Table of density of states near the Fermi level and work function for films with (100) faces

Calculations with PW91 in VASP give the density of states near the Fermi level and work function of 12 films with (100) faces. The table collects the results. Each structure had first been relaxed with a different method, PBEsol.

```
crystal,crystal structure,film,DOS within 0.2 eV of the Fermi level (states/eV per atom),work function (eV)
Si3C(100),Pmn2_1,5.0 Å,0.18,4.561
Li4NiPdAs4(100),C2/m,6.3 Å,0.21,3.311
PtSi(100),–,"11 Å, Si at the surface",0.28,4.974
Mg3RuC4(100),Immm,8.5 Å,0.37,3.762
PdPtSiGe(100),Pmn2_1,7.1 Å,0.39,4.730
Pt2SiGe(100),Pmn2_1,7.3 Å,0.41,4.849
PdPtGe2(100),Pmn2_1,9.1 Å,0.48,4.754
Ni2Si(100),Pnma,9.8 Å,0.48,4.699
W3Si5Ge(100),Fmm2,9.1 Å,0.55,4.401
NiPtSiGe(100),Pmn2_1,3.5 Å,0.62,4.853
NiGe(100),Pnma,5.3 Å,0.62,4.497
LaFeSi(100),–,"8 Å, La at the surface",1.19,3.233
```

Of all entries, LaFeSi(100) has the highest density of states near the Fermi level (1.19 states/eV per atom). At the other end stands Si3C(100), with 0.18 states/eV per atom. In this table, the density of states near the Fermi level and the work function show no clear relation.